# Summary of calculated mean nearest-neighbour distance, minimum direct gap and electron affinity in films with (001) faces that contain oxygen

For 12 films with (001) faces that contain oxygen, the table gives the mean nearest-neighbour distance, minimum direct gap and electron affinity. These are calculated values, obtained with LDA in Quantum ESPRESSO.

| crystal | crystal structure | film | mean nearest-neighbour distance (Å) | minimum direct gap (eV) | electron affinity (eV) |
|---|---|---|---|---|---|
| SiO2(001) | P4_12_12 | 5.1 Å | 1.56 | 3.442 | 4.534 |
| Al2O3(001) | C2/m | 21.7 Å | 1.77 | 3.011 | 3.880 |
| TiO2(001) | P4_2/mnm | 8.8 Å | 1.79 | 2.529 | 4.146 |
| AlGaO3(001) | C2/m | 11.0 Å | 1.83 | 1.741 | 5.482 |
| Ti3O5(001) | Cmcm | 4.9 Å | 1.84 | 0.785 | 4.279 |
| Ti3S2O4(001) | – | 9 Å, S at the surface | 1.91 | 0.518 | 5.757 |
| WPbO4(001) | I4_1/a | 5.8 Å | 1.92 | 2.679 | 3.746 |
| TaNO(001) | P2_1/c | 10.1 Å | 1.96 | 1.762 | 5.477 |
| LaTaO4(001) | P2_1/c | 7.6 Å | 1.97 | 4.063 | 1.945 |
| MgO(001) | – | 8 Å, Mg at the surface | 2.07 | 3.727 | 1.802 |
| MgZnO2(001) | – | 8 Å, Zn at the surface | 2.08 | 2.814 | 3.764 |
| ZrSO(001) | P2_13 | 5.6 Å | 2.10 | 2.354 | 3.432 |

In this table, LaTaO4(001) has the largest minimum direct gap, at 4.063 eV, and Ti3S2O4(001) the smallest, at 0.518 eV. On the whole, a larger minimum direct gap goes with a smaller electron affinity, but not in every case. One exception is SiO2(001), with a minimum direct gap of 3.442 eV and an electron affinity of 4.534 eV, compared with ZrSO(001), with a minimum direct gap of 2.354 eV and an electron affinity of 3.432 eV. Its minimum direct gap is larger, but its electron affinity is larger. Taking only the 3 crystals that contain titanium, the mean minimum direct gap is 1.277 eV. The remaining crystals average 2.844 eV.